The table below lists the net spin moments per atom of 7 crystals of three elements, calculated with PBE+U in VASP. All calculations start from geometries relaxed with PBE. Unlike the other columns, the mean atomic mass is not obtained from the calculations but from the composition.

```
crystal,structure,net moment per atom (μB),mean atomic mass (u)
RbNiCl3,P6_3/mmc,0.40,50.10
GdTaO4,P2/c,1.17,67.03
Rb2NiO2,I4/mmm,0.40,52.33
Na2MnCl4,Pbam,0.71,34.67
VMnO4,Pmn2_1,0.67,28.31
VP2O7,P2_1,0.10,22.49
Cr2SiO4,Fddd,0.00,28.01
```

There is a general tendency for the net spin moment per atom to be larger in crystals whose mean atomic mass is higher. Rb2NiO2 and Na2MnCl4 run against this tendency. Rb2NiO2 has the higher mean atomic mass of the two (52.33 u against 34.67 u), yet its net spin moment per atom is smaller (0.40 μB against 0.71 μB). With values of 28.31 u and 28.01 u, VMnO4 and Cr2SiO4 hardly differ in mean atomic mass. Their net spin moment per atom, however, is 0.67 μB and 0.00 μB respectively.